Using SIESTA, the ionisation energy, band gap and electron affinity of 9 films with (11-20) faces were calculated with revPBE. The results are set out in the table below. The calculations use structures that had previously been relaxed with PBEsol.

```
crystal	crystal structure	film	ionisation energy (eV)	band gap (eV)	electron affinity (eV)
Hf2SN2(11-20)	P6_3/mmc	7.1 Å	5.87	1.885	4.0
GaAlN2(11-20)	P3m1	6.3 Å	5.65	2.406	3.2
HgCdSe2(11-20)	P3m1	6.5 Å	5.59	1.732	3.9
ZnHgTeSe(11-20)	R3m	8.6 Å	5.26	1.320	3.9
MoSi3C4(11-20)	P3m1	4.6 Å	4.88	0.179	4.7
Si2Ge3Sn(11-20)	P3m1	6.1 Å, H-capped	4.58	1.645	2.9
VAlC2(11-20)	P6_3mc	4.9 Å	4.19	0.432	3.8
CaFeSO(11-20)	P6_3mc	5.6 Å	3.61	0.259	3.3
Rb4PdPtC4(11-20)	P-3m1	8.0 Å	1.98	0.960	1.0
```

Of all the crystals listed, GaAlN2(11-20) has the largest band gap (2.406 eV) and MoSi3C4(11-20) the smallest (0.179 eV). Crystals with a larger band gap mostly have a higher ionisation energy as well. Compare Rb4PdPtC4(11-20) with MoSi3C4(11-20). The band gap of Rb4PdPtC4(11-20) is 0.960 eV, that of MoSi3C4(11-20) 0.179 eV, and yet the ionisation energy of Rb4PdPtC4(11-20) (1.98 eV) is lower than that of MoSi3C4(11-20) (4.88 eV). Averaged over the 3 crystals that contain carbon, the band gap is 0.524 eV. Over the remaining crystals it is 1.541 eV.